Table of ionisation energy and electron affinity for films that contain bismuth

Calculations with PBE in CP2K give the ionisation energy and electron affinity for each of the 10 films that contain bismuth in the table. Before these calculations, the structures had been relaxed with PBEsol.

```
crystal           crystal structure    film  ionisation energy (eV)  electron affinity (eV)
CsBiF6(11-20)                   R-3  12.0 Å                     9.6                   6.619
LiBiO3(11-20)                  R-3c  10.8 Å                     7.5                   7.364
NaBiS2(010)                    Fdd2  11.6 Å                     5.0                   4.115
B3BiSbAs(11-20)                P3m1   7.3 Å                     4.6                   4.272
Pb2Bi2Te5(010)                   Cm   9.5 Å                     4.3                   4.170
InBi(110)               zinc blende  11.9 Å                     4.1                   3.994
CuBiTeO(100)                 P4/nmm   8.0 Å                     3.7                   3.606
TiAlBi2O6(11-20)                R-3   5.5 Å                     3.5                   3.470
Y2CoAgBi2(11-20)                R3m   4.6 Å                     3.5                   3.407
Na3Bi(110)                    Fm-3m   5.4 Å                     3.2                   3.054
```

On the whole, the ionisation energy and the electron affinity rise together: where the ionisation energy is higher, the electron affinity is mostly larger too. The trend does not hold for CsBiF6(11-20) and LiBiO3(11-20). Although CsBiF6(11-20) has the higher ionisation energy, 9.6 eV compared with 7.5 eV, its electron affinity of 6.619 eV is smaller than that of LiBiO3(11-20), 7.364 eV.